This table collects calculated formation energy and transverse speed of sound for 7 crystals of three elements. The method throughout is LDA, and the program is SIESTA 5.4.2.

| crystal | formation energy (eV/atom) | transverse speed of sound (km/s) |
|---|---|---|
| SrZrO3 (cubic perovskite) | −3.8258 | 4.3 |
| MgAgF3 (cubic perovskite) | −2.8503 | 3.0 |
| Na4H3I (Pm-3m) | −0.4557 | 2.5 |
| SrPb3S4 (Pm-3m) | −1.1517 | 2.3 |
| Mg3Te2Se (I-4m2) | −0.9584 | 1.9 |
| LiInSe2 (P3m1) | −0.8033 | 1.7 |
| Cu4ICl3 (P-43m) | −0.4355 | 1.5 |

The transverse speed of sound ranges from 1.5 km/s for Cu4ICl3 to 4.3 km/s for SrZrO3. The transverse speed of sound and the formation energy tend to run in opposite directions here. Where the transverse speed of sound is higher, the formation energy is mostly lower. One exception is Na4H3I. Its transverse speed of sound is higher than that of Mg3Te2Se (2.5 km/s against 1.9 km/s), yet its formation energy is higher (−0.4557 eV/atom against −0.9584 eV/atom).